Let us work through a set of 9 films with (0001) faces. Their work function and mean nearest-neighbour distance were calculated with SIESTA at the PW91 level and are listed below.

```
crystal        crystal structure                    film  work function (eV)  mean nearest-neighbour distance (Å)
NiPdRe6(0001)                  –  9 Å, Pd at the surface                 5.1                                2.610
CoNiRe6(0001)                  –  9 Å, Co at the surface                 4.9                                2.596
NiPtRe6(0001)                  –  9 Å, Pt at the surface                 5.1                                2.615
Pd(0001)                     hcp                  11.4 Å                 5.2                                2.768
Al3Ni2(0001)               P-3m1                  14.7 Å                 4.1                                2.447
GaCu3(0001)             P6_3/mmc                   4.3 Å                 4.5                                2.609
Ag(0001)                     hcp                   4.8 Å                 4.5                                2.946
Te(0001)                  P3_221                  10.0 Å                 4.5                                2.867
NiRe3(0001)                    –  9 Å, Ni at the surface                 5.0                                2.596
```

Plotting mean nearest-neighbour distance against work function for this table would show a scatter without a clear trend. Among the crystals, 4 contain rhenium. Their work function averages 5.0 eV, and that of the other crystals averages 4.6 eV. Reading down the work function column, Pd(0001) has the largest value at 5.2 eV, and Al3Ni2(0001) has the smallest at 4.1 eV.